Table of density and lattice parameter a for crystals with the cubic perovskite structure

For 11 crystals with the cubic perovskite structure I have put together the density and lattice parameter a below. None of these numbers are measured. They come from SevenNet-0+D3(BJ) calculations run in SevenNet 0.13.0. I should add that the mean atomic mass was not calculated in the runs. You get it from the formula alone.

| crystal | density (g/cm³) | mean atomic mass (u) | a (Å) |
|---|---|---|---|
| BaLiH3 | 3.976 | 29 | 3.947 |
| BaLiF3 | 5.147 | 40 | 4.019 |
| BaTiO3 | 6.013 | 47 | 4.008 |
| NaTaO3 | 6.715 | 50 | 3.964 |
| BaZrO3 | 6.060 | 55 | 4.232 |
| BaSnO3 | 7.008 | 61 | 4.161 |
| SrHfO3 | 7.458 | 63 | 4.120 |
| PbGeO3 | 9.405 | 66 | 3.868 |
| CsGeI3 | 4.786 | 117 | 5.881 |
| CsSnI3 | 4.496 | 126 | 6.158 |
| CsPbI3 | 4.784 | 144 | 6.301 |

The lattice parameter a and the mean atomic mass mostly move together in this table, with a larger lattice parameter a usually meaning a higher mean atomic mass. Compare BaLiF3 with PbGeO3: the lattice parameter a is 4.019 Å for BaLiF3 and 3.868 Å for PbGeO3, so BaLiF3 has the larger lattice parameter a. Even so, its mean atomic mass of 40 u is lower than the 66 u of PbGeO3. The same kind of exception shows up for BaZrO3 and SrHfO3. Going by lattice parameter a, BaZrO3 is ahead with 4.232 Å to 4.120 Å, and still its mean atomic mass of 55 u is lower than the 63 u we get for SrHfO3. Take CsGeI3 5.881 Å, CsSnI3 6.158 Å, CsPbI3 6.301 Å. Only one element is replaced each time, by the next one down the same group, and the lattice parameter a goes up at each step.